Band gap, ionisation energy, mean nearest-neighbour distance and surface energy of films that contain mercury

The data cover 10 films that contain mercury. For each one the table gives the band gap, ionisation energy, mean nearest-neighbour distance and surface energy. We calculated them with PBEsol, using VASP.

| crystal | crystal structure | film | band gap (eV) | ionisation energy (eV) | mean nearest-neighbour distance (Å) | surface energy (J/m²) |
|---|---|---|---|---|---|---|
| HgTe(10-10) | P3_121 | 14.3 Å | 0.280 | 4.9 | 2.741 | 0.285 |
| Hg5TeSe2S2(100) | Imm2 | 8.7 Å | 0.417 | 5.1 | 2.567 | 0.185 |
| Hg5Se4S(11-20) | R3m | 6.5 Å | 0.704 | 5.3 | 2.576 | 0.228 |
| ZnHg4Te5(11-20) | R3m | 9.1 Å | 0.775 | 5.0 | 2.716 | 0.175 |
| CdHg4S5(100) | Imm2 | 8.3 Å | 0.868 | 5.6 | 2.477 | 0.261 |
| MgHgTe2(11-20) | R3m | 6.9 Å | 1.283 | 5.3 | 2.759 | 0.289 |
| ZnHgS2(11-20) | R3m | 5.9 Å | 1.532 | 5.8 | 2.322 | 0.342 |
| MgZnHgTe3(100) | Imm2 | 4.5 Å | 1.720 | 5.3 | 2.659 | 0.239 |
| Zn3HgS4(11-20) | P3m1 | 7.7 Å | 1.885 | 6.0 | 2.296 | 0.331 |
| Mg3Hg2SeS4(11-20) | R3m | 4.1 Å | 2.062 | 5.8 | 2.413 | 0.356 |

The band gap is largest for Mg3Hg2SeS4(11-20) and smallest for HgTe(10-10). The values are 2.062 eV and 0.280 eV. The table shows a trend. Where the ionisation energy is higher, the band gap is mostly larger.

Compare CdHg4S5(100) and MgZnHgTe3(100). CdHg4S5(100) has the higher ionisation energy, 5.6 eV against 5.3 eV. But its band gap is smaller, 0.868 eV against 1.720 eV. 3 crystals in the table contain magnesium. Their mean band gap is 1.688 eV, against 0.923 eV for the rest.